## Calculated density of states at the Fermi level and Fermi velocity of crystals that contain aluminium

Below are 8 crystals that contain aluminium with their density of states at the Fermi level and Fermi velocity, as calculated in VASP 6.6.1 with PBEsol.

| crystal | DOS at the Fermi level (states/eV per atom) | mean Fermi velocity (×10⁵ m/s) |
|---|---|---|
| MnAl (CsCl type) | 1.075 | 2.6 |
| NbAlW (P-6m2) | 0.663 | 4.6 |
| AlW3 (Fm-3m) | 0.844 | 4.7 |
| ZnAlC (half-Heusler) | 0.542 | 7.0 |
| Al2BiP (R-3m) | 0.407 | 9.9 |
| AlGaC (half-Heusler) | 0.302 | 10.1 |
| Al3Sn (C2/m) | 0.437 | 11.2 |
| Al3Sb (I4/mmm) | 0.486 | 11.7 |

The highest Fermi velocity in the table belongs to Al3Sb (11.7 ×10⁵ m/s), the lowest Fermi velocity to MnAl (2.6 ×10⁵ m/s). There is a rough trend that the density of states at the Fermi level is lower where the Fermi velocity is higher. Al3Sb and Al2BiP do not follow this. The Fermi velocity of Al3Sb is higher (11.7 ×10⁵ m/s versus 9.9 ×10⁵ m/s), but its density of states at the Fermi level of 0.486 states/eV per atom is higher than the 0.407 states/eV per atom of Al2BiP.